We calculated the electron affinity, ionisation energy and band gap of 13 films that contain aluminium with LDA as implemented in VASP 6.6.1, and the table that follows reports the values obtained. All calculations start from crystal structures that had been relaxed beforehand with PBEsol.

| crystal | crystal structure | film | electron affinity (eV) | ionisation energy (eV) | band gap (eV) |
|---|---|---|---|---|---|
| Al6As5P(010) | Cm | 6.0 Å | 5.318 | 5.6 | 0.30 |
| Al2AsP(11-20) | R3m | 9.9 Å | 4.888 | 5.7 | 0.78 |
| AlGaSbAs(11-20) | P3m1 | 8.4 Å | 4.160 | 5.3 | 1.11 |
| Al5As4P(100) | Imm2 | 8.0 Å | 4.487 | 5.6 | 1.15 |
| Al2S3(0001) | R-3c | 10.9 Å | 5.907 | 7.1 | 1.24 |
| AlGa2In2P5(010) | Imm2 | 4.0 Å | 4.030 | 5.6 | 1.54 |
| AlGaInAs3(11-20) | P3m1 | 4.1 Å | 3.921 | 5.5 | 1.59 |
| AlInO3(11-20) | R3c | 10.3 Å | 5.147 | 7.0 | 1.82 |
| Al3AsP2(11-20) | P3m1 | 3.9 Å | 4.016 | 6.1 | 2.04 |
| GaAlN2(11-20) | P3m1 | 6.3 Å | 3.927 | 6.2 | 2.23 |
| AlPS4(100) | I-4 | 5.5 Å | 3.562 | 6.3 | 2.72 |
| TaAlO4(100) | C2/m | 17.4 Å | 4.298 | 7.9 | 3.64 |
| LiAlO2(001) | P4_12_12 | 11.0 Å | 2.818 | 6.6 | 3.83 |

The calculated electron affinity reaches its largest value for Al2S3(0001), namely 5.907 eV, and its smallest for LiAlO2(001), namely 2.818 eV. The electron affinity and the band gap broadly move in opposite directions, so that crystals whose electron affinity is larger usually have a smaller band gap. An exception to the trend appears when TaAlO4(100) is compared with AlGaInAs3(11-20). The electron affinity of TaAlO4(100), 4.298 eV, is larger than that of AlGaInAs3(11-20), 3.921 eV, and still its band gap is larger, 3.64 eV against 1.59 eV. A second departure from this tendency appears for AlInO3(11-20) and AlGaSbAs(11-20): although AlInO3(11-20) has the larger electron affinity (5.147 eV against 4.160 eV), its band gap of 1.82 eV is larger than the 1.11 eV found for AlGaSbAs(11-20).